### Selected crystals of three elements and their calculated volume per atom and Poisson's ratio

Listed below are 18 crystals of three elements together with their volume per atom and Poisson's ratio. These quantities were computed with PET-MAD-S 1.6, and the calculations were run in UPET. The column for mean atomic mass is derived from the composition of each crystal rather than from the calculations.

\begin{tabular}{lrrrr}
\hline
crystal & structure & volume per atom (Å³) & Poisson's ratio & mean atomic mass (u) \\
\hline
CdZnS2 & R3m & 22.4 & 0.3490 & 60.48 \\
V2Cd2O7 & C2/m & 14.0 & 0.3591 & 39.88 \\
CaCuN & P6\_3/mmc & 13.4 & 0.3022 & 39.21 \\
Cu4AuSn & F-43m & 14.2 & 0.3565 & 94.98 \\
Cu2PdO4 & I4\_1/a & 10.3 & 0.3336 & 42.50 \\
La4SbAs3 & Pm-3m & 30.7 & 0.2163 & 112.77 \\
Rb2PtCl6 & Fm-3m & 27.8 & 0.2572 & 64.30 \\
PdPtSi2 & P2\_1/m & 15.0 & 0.3074 & 89.42 \\
Cu2PdH2 & I4/mmm & 8.7 & 0.3753 & 47.11 \\
GaBiN2 & P4/mmm & 13.6 & 0.2717 & 76.68 \\
Ga2BiN3 & Cm & 13.7 & 0.2986 & 65.07 \\
TaW2Mo & Pmmm & 16.3 & 0.2927 & 161.15 \\
CdAuSn2 & P-3m1 & 25.1 & 0.3828 & 136.70 \\
AlCu2Ru & P-3m1 & 12.9 & 0.3240 & 63.79 \\
W2MoN3 & Cm & 10.1 & 0.3286 & 84.28 \\
Zn3Br4F2 & I4/mmm & 24.2 & 0.3345 & 61.53 \\
TaNbO3 & Cm & 11.5 & 0.2686 & 64.37 \\
Si4GeSn & P3m1 & 22.8 & 0.2596 & 50.61 \\
\hline
\end{tabular}

The Poisson's ratio ranges from 0.2163 for La4SbAs3 to 0.3828 for CdAuSn2. The values given here reveal no systematic dependence of the Poisson's ratio on the volume per atom. For CdZnS2 the volume per atom is 22.4 Å³ and for Si4GeSn it is 22.8 Å³, almost the same value, while the Poisson's ratio amounts to 0.3490 for the former and 0.2596 for the latter. Among the crystals in the table, 3 contain cadmium. Their mean Poisson's ratio is 0.3636, compared with 0.3018 for the remainder.